**Results for crystals that contain nitrogen: band gap and effective hole mass**

The table below lists the band gap and effective hole mass of 8 crystals that contain nitrogen, calculated with PBEsol in Quantum ESPRESSO. Structural relaxation was carried out separately, with LDA, prior to these calculations. The mean atomic mass follows from the formula alone and was not calculated.

```
crystal	structure	band gap (eV)	hole mass (mₑ)	mean atomic mass (u)
Zn2SiGeN4	Pc	2.83	1.0	36
Ga4InN5	R3m	0.72	0.4	46
ScInN2	R-3m	1.85	0.4	47
Mg4Si3GeN8	P1	3.87	1.5	23
ScIn5N6	P31m	0.72	0.4	59
Si2GeN4	P2_1/m	3.82	1.1	26
Mg2SiGeN4	Pc	3.60	1.6	26
KLi2BN2	I4/mmm	3.50	1.2	15
```

As a rule, though not without exceptions, a larger effective hole mass goes together with a larger band gap in this table. One departure from the trend: Mg2SiGeN4 has a larger effective hole mass than Mg4Si3GeN8 (1.6 mₑ versus 1.5 mₑ), while its band gap is smaller (3.60 eV versus 3.87 eV). Of the crystals listed, 3 contain indium. Their mean effective hole mass is 0.4 mₑ, while the others have a mean of 1.3 mₑ.